Films that contain antimony: surface energy, density of states near the Fermi level and band gap

Using r2SCAN in VASP 6.6.1, we calculated the surface energy, density of states near the Fermi level and band gap of 8 films that contain antimony, and the results are listed below.

| crystal | crystal structure | film | surface energy (J/m²) | DOS within 0.2 eV of the Fermi level (states/eV per atom) | band gap (eV) |
|---|---|---|---|---|---|
| PaSb2(100) | P4/nmm | 6.4 Å | 1.1 | 1.20 | 0.0 |
| NiSbS(001) | P2_13 | 8.8 Å | 0.5 | 0.45 | 0.0 |
| MnRhSb(110) | half-Heusler | 6.4 Å | 1.2 | 0.60 | 0.0 |
| Cu3SbTe4(100) | I-42m | 6.0 Å | 0.5 | 0.50 | 0.0 |
| In2Ni3Sb2(001) | C2/m | 5.0 Å | 0.5 | 0.59 | 0.0 |
| La2SbTe3(100) | P4/nmm | 4.4 Å | 0.5 | 0.53 | 0.0 |
| TiSb2(101) | I4/mcm | 8.7 Å | 0.9 | 0.60 | 0.0 |
| Sc2Sb(101) | P4/nmm | 11.0 Å | 1.5 | 1.26 | 0.0 |

The density of states near the Fermi level of MnRhSb(110) is 0.60 states/eV per atom, almost the same as the 0.59 states/eV per atom of In2Ni3Sb2(001). Their surface energy values are clearly apart, though, at 1.2 J/m² and 0.5 J/m². A higher density of states near the Fermi level mostly comes with a higher surface energy in this table, though not in every case. Exceptions exist. For PaSb2(100), the density of states near the Fermi level is 1.20 states/eV per atom and the surface energy 1.1 J/m², for MnRhSb(110) they are 0.60 states/eV per atom and 1.2 J/m², so the density of states near the Fermi level of PaSb2(100) is higher while its surface energy is lower.